## Table of mean nearest-neighbour distance, density and formation energy for crystals of three elements

Listed are 15 crystals of three elements and their mean nearest-neighbour distance, density and formation energy. The calculations used PET-OMat-S+D3(BJ) and were carried out in UPET 0.3.1. The mean atomic mass is given for reference. It is derived from the formula, not computed.

\begin{tabular}{lrrrrr}
\hline
crystal & structure & mean nearest-neighbour distance (Å) & mean atomic mass (u) & density (g/cm³) & formation energy (eV/atom) \\
\hline
YScCl6 & R3 & 2.5157 & 43 & 2.590 & -2.508 \\
YPS4 & I-4 & 2.1677 & 41 & 3.082 & -1.034 \\
K2PtCl4 & P4/mmm & 2.5754 & 59 & 3.440 & -1.567 \\
AlB3As4 & P-6m2 & 2.0719 & 45 & 3.626 & 0.748 \\
Sc3AlN4 & P2\_1/m & 2.1570 & 27 & 4.304 & -1.894 \\
Si3Ge3N8 & P-6 & 1.7660 & 30 & 4.306 & -0.730 \\
GaIn5P6 & Pm & 2.4843 & 69 & 4.665 & -0.211 \\
ZrSeS & P3m1 & 2.6011 & 67 & 4.832 & -1.508 \\
Zn2In2S5 & P-3m1 & 2.5261 & 58 & 4.946 & -0.628 \\
YScN2 & I4\_1/amd & 2.2765 & 40 & 5.228 & -1.972 \\
Ga2TeSe & P-6m2 & 2.5170 & 87 & 5.282 & -0.409 \\
In4Sb3As & P-43m & 2.7405 & 112 & 5.590 & -0.054 \\
BaAg2S2 & P-3m1 & 2.7322 & 83 & 5.916 & -0.937 \\
Al2InN3 & P-3m1 & 2.0907 & 35 & 6.045 & -0.785 \\
Hg2BrN & R3m & 2.3575 & 124 & 8.512 & 0.377 \\
\hline
\end{tabular}

The mean nearest-neighbour distance is largest for In4Sb3As, at 2.7405 Å, and smallest for Si3Ge3N8, at 1.7660 Å. The mean nearest-neighbour distance mostly follows the mean atomic mass. A higher mean atomic mass usually comes with a larger mean nearest-neighbour distance. Hg2BrN and K2PtCl4 go against this. Although Hg2BrN has the higher mean atomic mass of the two (124 u and 59 u), its mean nearest-neighbour distance of 2.3575 Å is smaller than the 2.5754 Å of K2PtCl4. AlB3As4 and YScN2 form a further exception. For AlB3As4 the mean atomic mass is 45 u and for YScN2 it is 40 u, so AlB3As4 has the higher mean atomic mass. Even so, the mean nearest-neighbour distance of AlB3As4, 2.0719 Å, is smaller than that of YScN2, 2.2765 Å.